I ran LDA calculations in VASP 6.6.1 for 13 films that contain nickel, and the table collects their density of states near the Fermi level and work function. I used structures that had already been relaxed with PBEsol.

```
crystal          crystal structure                     film  DOS within 0.2 eV of the Fermi level (states/eV per atom)  work function (eV)
Ni3Te2Se(10-10)                  –  10 Å, Se at the surface                                                        0.6               5.296
CoNiCuRu(100)                I-4m2                    5.3 Å                                                        1.9               5.285
NiS2(001)                     Pa-3                   11.0 Å                                                        0.7               5.213
NiPtW(100)                    Imm2                    6.8 Å                                                        0.9               5.150
CoNiSi4(100)                  Pmmn                    5.7 Å                                                        0.5               5.136
Co2NiSi6(10-10)              P-3m1                    6.5 Å                                                        0.5               5.078
Al6Ni5Pd(001)                 C2/m                   18.4 Å                                                        0.4               4.922
NiPdGe2(100)                     –   9 Å, Ni at the surface                                                        0.5               4.902
NiTe(10-10)              NiAs type                   13.8 Å                                                        0.6               4.853
TiNiSi2(100)                  Pmmn                    5.8 Å                                                        0.6               4.784
Ni4SiGe3(001)                    –  12 Å, Si at the surface                                                        0.4               4.575
HfNiSiGe(100)               Pmn2_1                    7.8 Å                                                        0.4               4.436
AlNi4Ge3(001)                    –  12 Å, Al at the surface                                                        0.3               4.161
```

The largest work function in the table belongs to Ni3Te2Se(10-10) (5.296 eV), the smallest to AlNi4Ge3(001) (4.161 eV). Where the density of states near the Fermi level is higher, the work function is usually larger too. One exception is NiPtW(100): its density of states near the Fermi level is higher than that of Ni3Te2Se(10-10) (0.9 states/eV per atom against 0.6 states/eV per atom), yet its work function is smaller (5.150 eV against 5.296 eV). For the crystals that contain germanium, 4 in all, the work function averages 4.518 eV. For the remaining ones it averages 5.080 eV.